Computed with r2SCAN+D3(BJ) (unnamed code): longitudinal speed of sound and bulk modulus for 8 crystals that contain antimony.

| crystal | longitudinal speed of sound (km/s) | bulk modulus (GPa) |
|---|---|---|
| Sr3LiSbO6 (R-3c) | 5.8 | 102 |
| Al3In3SbAs3P2 (P31m) | 5.0 | 69 |
| AlInSbAs (P3m1) | 4.5 | 59 |
| In6Sb2As3P (P31m) | 3.9 | 53 |
| GaInSb2 (P-4m2) | 3.9 | 49 |
| InSb (zinc blende) | 3.7 | 46 |
| Hg3BiSbS2Cl8 (Cm) | 2.9 | 29 |
| Hg3Sb2S2Cl8 (C2/m) | 2.8 | 25 |

The bulk modulus and the longitudinal speed of sound tend to move together: higher bulk modulus, higher longitudinal speed of sound.